Distance to the site's neighbours and change in volume per atom for point defects in crystals that contain aluminium

The table lists distance to the site's neighbours and change in volume per atom for 12 point defects in crystals that contain aluminium, calculated with MACE-MPA-0 in MACE 0.3.16.

| crystal | crystal structure | defect | mean distance to neighbours (Å) | change in volume (%) |
|---|---|---|---|---|
| Al2InN3 | P6_3mc | C-doped, cell of 36 atoms | 2.0517 | 0.387 |
| Al2CoNi | P2/m | Zn-doped, cell of 32 atoms | 2.6389 | 1.210 |
| Al3Cu2 | P-3m1 | Sn-doped, cell of 30 atoms | 2.6498 | 2.405 |
| AlGaSbAs | P3m1 | In-doped, cell of 36 atoms | 2.7428 | 1.297 |
| Al5Cu | P-3m1 | Au-doped, cell of 24 atoms | 2.7707 | 1.518 |
| Al2SbAs | P3m1 | Te-doped, cell of 36 atoms | 2.7626 | 1.309 |
| AlIn2N3 | P3m1 | 8.33% Ge | 2.4759 | 5.087 |
| AlGa2In3N6 | P3m1 | Fe-doped, cell of 36 atoms | 2.0450 | 0.412 |
| CaAl2 | cubic Laves | Zn-doped, cell of 24 atoms | 2.7864 | -0.417 |
| Al2Cu | I4/mcm | 12.5% Ta | 2.6629 | 3.273 |
| Al6Ge5 | R-3c | Si-doped, cell of 66 atoms | 2.5863 | -0.180 |
| Al4CuAu | Cmme | 3.12% Cd | 3.0374 | 0.784 |

- In this table, distance to the site's neighbours does not follow change in volume per atom in any clear way.
- Crystals that contain indium (3 of them) average 2.1909 Å in distance to the site's neighbours. The remaining crystals average 2.7375 Å.
- Distance to the site's neighbours: maximum 3.0374 Å (Al4CuAu with 3.12% Cd), minimum 2.0450 Å (Fe-doped AlGa2In3N6).